## Results for crystals that contain silicon: effective electron mass, mean nearest-neighbour distance and minimum direct gap

In this table you will find 10 crystals that contain silicon. I computed their effective electron mass, mean nearest-neighbour distance and minimum direct gap with PBE, running SIESTA 5.4.2.

<table>
<tr><th>crystal</th><th>electron mass (mₑ)</th><th>mean nearest-neighbour distance (Å)</th><th>minimum direct gap (eV)</th></tr>
<tr><td>MgSiSb2 (Pna2_1)</td><td>0.081</td><td>2.67</td><td>0.8</td></tr>
<tr><td>Hf2SiGeO8 (Cmmm)</td><td>0.365</td><td>1.90</td><td>1.3</td></tr>
<tr><td>HfSiGe4N8 (R3m)</td><td>0.186</td><td>1.96</td><td>1.3</td></tr>
<tr><td>MgSiAs2 (Pna2_1)</td><td>0.115</td><td>2.44</td><td>1.5</td></tr>
<tr><td>Hf2SiSnO8 (I-4m2)</td><td>0.551</td><td>1.87</td><td>3.1</td></tr>
<tr><td>Si3GeO8 (Pmmm)</td><td>0.411</td><td>1.81</td><td>3.1</td></tr>
<tr><td>Si2GeC3 (P6_3mc)</td><td>0.410</td><td>1.91</td><td>3.2</td></tr>
<tr><td>Hf2SiGeO8 (I-4)</td><td>1.136</td><td>1.81</td><td>4.3</td></tr>
<tr><td>LuYSi2O7 (C2)</td><td>0.483</td><td>1.76</td><td>4.7</td></tr>
<tr><td>Si3CO8 (Fmm2)</td><td>0.866</td><td>1.52</td><td>5.7</td></tr>
</table>

If we sort the table by minimum direct gap, MgSiSb2 comes at one end with 0.8 eV and Si3CO8 at the other with 5.7 eV. As a rough rule, the larger the minimum direct gap, the smaller the mean nearest-neighbour distance, with some exceptions.

Compare MgSiAs2 and Hf2SiGeO8 (Cmmm). The minimum direct gap is 1.5 eV for MgSiAs2 and 1.3 eV for Hf2SiGeO8 (Cmmm), the mean nearest-neighbour distance 2.44 Å and 1.90 Å. Here the crystal with the larger minimum direct gap has the larger mean nearest-neighbour distance, contrary to the trend. The 6 crystals that contain oxygen have a mean minimum direct gap of 3.7 eV, the others one of 1.7 eV.